### Table of maximum shift of a host atom and outward shift of the neighbours for point defects in crystals that contain niobium

We ran r2SCAN+D3(BJ)-ATM calculations in the unnamed plane-wave code for 7 point defects in crystals that contain niobium. The table shows the resulting maximum shift of a host atom and outward shift of the neighbours.

| crystal | crystal structure | defect | max. shift of a host atom (Å) | mean outward shift of neighbours (Å) |
|---|---|---|---|---|
| NbP | I4_1md | P-on-Nb antisite, cell of 36 atoms | 0.05 | 0.013 |
| NbN | NiAs type | N vacancy, cell of 35 atoms | 0.03 | 0.003 |
| Nb15In | Pm-3m | Nb vacancy (site 2 of 4), cell of 31 atoms | 0.14 | −0.122 |
| NbMoSe2S2 | P3m1 | Mo vacancy, cell of 23 atoms | 0.50 | 0.059 |
| NbSnS4 | P2/m | S vacancy (next to 2 Nb and 1 Sn), cell of 23 atoms | 0.51 | 0.389 |
| NbVN2 | P-6 | Nb vacancy (site 1 of 3), cell of 35 atoms | 0.18 | 0.099 |
| Ta2Nb3N5 | P-6m2 | Nb vacancy (site 2 of 2), cell of 39 atoms | 0.16 | 0.072 |

In this table, maximum shift of a host atom and outward shift of the neighbours tend to rise together. The Nb vacancy in Nb15In and the P-on-Nb antisite in NbP go against this tendency. The Nb vacancy in Nb15In has the larger maximum shift of a host atom (0.14 Å against 0.05 Å), but its outward shift of the neighbours is smaller (−0.122 Å against 0.013 Å). The S vacancy in NbSnS4 has the largest outward shift of the neighbours here (0.389 Å). The Nb vacancy in Nb15In has the smallest (−0.122 Å).